Density and transverse speed of sound for a set of crystals that contain silver

The table lists the density and transverse speed of sound of 18 crystals that contain silver, calculated with PBEsol in the unnamed plane-wave code. The mean atomic mass column is obtained from composition alone, not from the calculations.

| crystal | mean atomic mass (u) | density (g/cm³) | transverse speed of sound (km/s) |
|---|---|---|---|
| NbAg4 (I4/m) | 105 | 10.40 | 1.9 |
| InAg6Sn (P-6m2) | 110 | 10.18 | 1.8 |
| LiAg7 (Fm-3m) | 95 | 9.65 | 1.9 |
| TiCu4Ag (F-43m) | 68 | 8.76 | 2.8 |
| TiCu2Ag (I-4m2) | 71 | 8.46 | 2.3 |
| LiAg2 (CdI2 type) | 74 | 7.72 | 1.8 |
| Ag4TeSe5 (I4/m) | 95 | 7.59 | 1.8 |
| Al4Co2AgRu (I4/mmm) | 54 | 7.07 | 3.7 |
| InAgHg2Te4 (I-42m) | 142 | 6.98 | 1.4 |
| BaSrAgSbO6 (I-4) | 55 | 6.59 | 2.4 |
| YAgSi (P-62m) | 75 | 6.45 | 3.1 |
| Ti3Ag (Cu3Au type) | 63 | 6.35 | 1.7 |
| Ga2CuAgTe3Se (P1) | 97 | 5.98 | 1.9 |
| AlGa2Ag3S6 (P31m) | 57 | 5.19 | 2.4 |
| ScAgS2 (P-42_1m) | 54 | 4.86 | 2.8 |
| GaAgSnS4 (I-4) | 61 | 4.33 | 2.0 |
| NaAgCl2 (Pmmm) | 50 | 3.98 | 1.7 |
| Ag2H6SeSO10 (P1) | 25 | 3.56 | 1.5 |

No correlation between transverse speed of sound and mean atomic mass can be identified from these values. Al4Co2AgRu has the highest transverse speed of sound in the table (3.7 km/s), and InAgHg2Te4 has the lowest transverse speed of sound (1.4 km/s). The 3 crystals that contain tellurium have a mean transverse speed of sound of 1.7 km/s, against 2.3 km/s for the remainder.